Formation energy, band gap, effective electron mass and volume per atom of crystals of space group P2_1/m

For 11 crystals of space group P2_1/m the calculated formation energy, band gap, effective electron mass and volume per atom are given below. The calculations used PBEsol and were run in VASP.

| crystal | formation energy (eV/atom) | band gap (eV) | electron mass (mₑ) | volume per atom (Å³) |
|---|---|---|---|---|
| Bi4SeS5 | −0.3884 | 1.03 | 0.409 | 24.763 |
| Ag2CO3 | −0.7837 | 0.46 | 0.782 | 12.306 |
| CsAg2ICl2 | −0.9609 | 2.19 | 0.411 | 31.635 |
| CsAg2BrCl2 | −0.9625 | 1.93 | 0.447 | 29.615 |
| Rb2AgAsO4 | −1.3740 | 1.41 | 0.388 | 17.559 |
| CsAsH2O4 | −1.4473 | 3.92 | 0.528 | 15.637 |
| NaPH4O5 | −1.6858 | 5.41 | 0.515 | 9.546 |
| BaTiAl2O6 | −2.8402 | 1.65 | 0.992 | 13.412 |
| BaSrI2F2 | −2.9099 | 4.01 | 0.348 | 34.368 |
| BaZrAl2O6 | −2.9386 | 2.24 | 0.658 | 13.863 |
| RbY2AgF8 | −3.3632 | 2.74 | 0.870 | 15.499 |

BaTiAl2O6 has the largest effective electron mass here, at 0.992 mₑ, and BaSrI2F2 the smallest, at 0.348 mₑ. Broadly, a larger effective electron mass comes with a smaller volume per atom in this table, although the pattern is not strict. RbY2AgF8 and NaPH4O5 go against this tendency. RbY2AgF8 has the larger effective electron mass (0.870 mₑ against 0.515 mₑ), yet its volume per atom is larger (15.499 Å³ against 9.546 Å³). As is usual for PBEsol, the calculated band gaps are likely to be smaller than measured ones.